The table below lists the effective electron mass, birefringence and refractive index of 6 crystals that contain sulfur, all calculated with r2SCAN+D3(BJ) in the unnamed code.

```
crystal            electron mass (mₑ)  birefringence, extraordinary less ordinary index  long-wavelength refractive index
HfSiS4 (I4_1/amd)               0.372                                              0.23                               2.8
MgCu2SiS4 (I-42m)               0.305                                              0.09                               2.5
Zn2AlAgS4 (I-42m)               0.220                                             -0.03                               2.3
Mg2AlAgS4 (I-42m)               0.263                                             -0.06                               2.1
CaMgAlAgS4 (I-4)                0.278                                             -0.09                               2.1
Ca2AlAgS4 (I-42m)               0.297                                             -0.07                               2.1
```

A higher refractive index usually goes together with a higher birefringence in this table.

Calculations of this kind do not show whether all of these crystals can be made, and some of them exist only on paper.